The table below lists the longitudinal speed of sound, elastic constant C33 and birefringence of 10 crystals of space group R3m that contain nitrogen, as calculated with PBEsol in VASP.

| crystal | longitudinal speed of sound (km/s) | C33 (GPa) | birefringence, extraordinary less ordinary index |
|---|---|---|---|
| AlGaB2N4 | 10.00 | 672.3 | 0.01 |
| ScAl2GaN4 | 9.47 | 544.1 | −0.06 |
| TlNO3 | 2.14 | 13.4 | −0.32 |
| CsNO3 | 2.44 | 9.7 | −0.19 |
| GaBN2 | 8.98 | 660.7 | 0.05 |
| ScAl2InN4 | 8.59 | 487.6 | 0.00 |
| GaAlN2 | 8.53 | 414.3 | 0.00 |
| YScN2 | 6.46 | 217.5 | −0.02 |
| CuSeCN | 4.31 | 188.1 | 0.44 |
| AlBN2 | 11.51 | 673.4 | −0.01 |

The extremes of the longitudinal speed of sound in this set are AlBN2, at 11.51 km/s, and TlNO3, at 2.14 km/s, the former being the highest and the latter the lowest. A higher longitudinal speed of sound is usually accompanied by a higher elastic constant C33 in this table.

An exception is ScAl2GaN4 compared with GaBN2. Its longitudinal speed of sound is higher: 9.47 km/s versus 8.98 km/s. Its elastic constant C33 is lower: 544.1 GPa versus 660.7 GPa. Those 5 crystals in the table that contain aluminium average 9.62 km/s in longitudinal speed of sound, while the others average 4.87 km/s.